We calculate the density of states near the Fermi level and work function of 11 films with (101) faces with PBEsol, using CP2K, and collect the values in the table below. A relaxation with r2SCAN precedes these calculations and supplies the crystal structures.

```
crystal	crystal structure	film	DOS within 0.2 eV of the Fermi level (states/eV per atom)	work function (eV)
BaIr2B2(101)	I4/mmm	11.1 Å	0.470	4.325
BaRu2As2(101)	I4/mmm	7.8 Å	0.911	4.235
Zr2Ir(101)	I4/mcm	8.5 Å	1.057	3.851
Nb8Au(101)	I4/mmm	6.4 Å	1.130	3.795
Al2Cu(101)	I4/mcm	7.5 Å	0.336	4.609
NiMo2(101)	I4/mcm	3.7 Å	1.284	4.625
Zr2Rh(101)	I4/mcm	8.4 Å	1.264	3.845
Cd(101)	I4/mmm	13.9 Å	0.405	4.236
WMo8(101)	I4/mmm	8.9 Å	0.916	4.053
NbRh(101)	P4/mmm	6.8 Å	1.178	4.769
Zr4AgAu(101)	P4/mmm	12.5 Å	0.853	3.403
```

In this table, the density of states near the Fermi level and the work function show no clear relation.